### Films that contain nitrogen, calculated work function, surface energy and mean nearest-neighbour distance

The table below holds work function, surface energy and mean nearest-neighbour distance for 10 films that contain nitrogen. All values were calculated with PBE using VASP.

| crystal | crystal structure | film | work function (eV) | surface energy (J/m²) | mean nearest-neighbour distance (Å) |
|---|---|---|---|---|---|
| YIn2N3(001) | Immm | 14.9 Å | 4.796 | 1.9 | 2.3104 |
| Nb3CN2(010) | Immm | 4.4 Å | 3.160 | 1.2 | 2.1484 |
| WMoN2(100) | Imm2 | 7.2 Å | 4.437 | 1.8 | 2.1265 |
| Sc2AlN3(001) | Immm | 4.6 Å | 3.235 | 2.9 | 2.0964 |
| ZrMoN2(11-20) | P-6m2 | 4.5 Å | 3.495 | 1.5 | 2.0539 |
| Al5As2N3(100) | I-4m2 | 5.3 Å | 4.128 | 1.0 | 2.0444 |
| TiN(110) | rock salt | 7.5 Å | 3.053 | 2.7 | 2.0274 |
| VN(10-10) | NiAs type | 4.8 Å | 4.383 | 2.1 | 1.9833 |
| Fe2NiNO(110) | I4mm | 5.9 Å | 4.305 | 0.8 | 1.8986 |
| GaAlN2(10-10) | R-3m | 5.1 Å | 4.006 | 2.0 | 1.8344 |

The largest work function belongs to YIn2N3(001) (4.796 eV) and the smallest to TiN(110) (3.053 eV). Surface energy and work function show no consistent trend here.